## Calculated lattice parameter a and density of crystals of space group P6_3/mcm that contain antimony

We calculated the lattice parameter a and density of 7 crystals of space group P6_3/mcm that contain antimony with PBE, using VASP. The results are collected in the table. The mean atomic mass in the table is not a result of the calculations. It follows directly from the formula.

```
crystal   a (Å)  density (g/cm³)  mean atomic mass (u)
Sc5NiSb3  8.589            5.633                  72.1
Sc5PtSb3  8.721            6.645                  87.2
La5Sb3    9.561            6.663                 132.5
Zr5Bi3Sb  9.005            9.403                 133.9
Zr5AgSb3  8.727            7.933                 103.3
Zr5CuSb3  8.633            7.801                  98.3
Zr5AlSb3  8.705            7.328                  94.3
```

The largest lattice parameter a in the table belongs to La5Sb3, at 9.561 Å. The smallest belongs to Sc5NiSb3, at 8.589 Å. As a rule, the mean atomic mass is higher where the lattice parameter a is larger, though the rule is not strict. The tendency does not hold for Sc5PtSb3 and Zr5CuSb3. With 8.721 Å against 8.633 Å, Sc5PtSb3 has the larger lattice parameter a, but with 87.2 u against 98.3 u, its mean atomic mass is lower.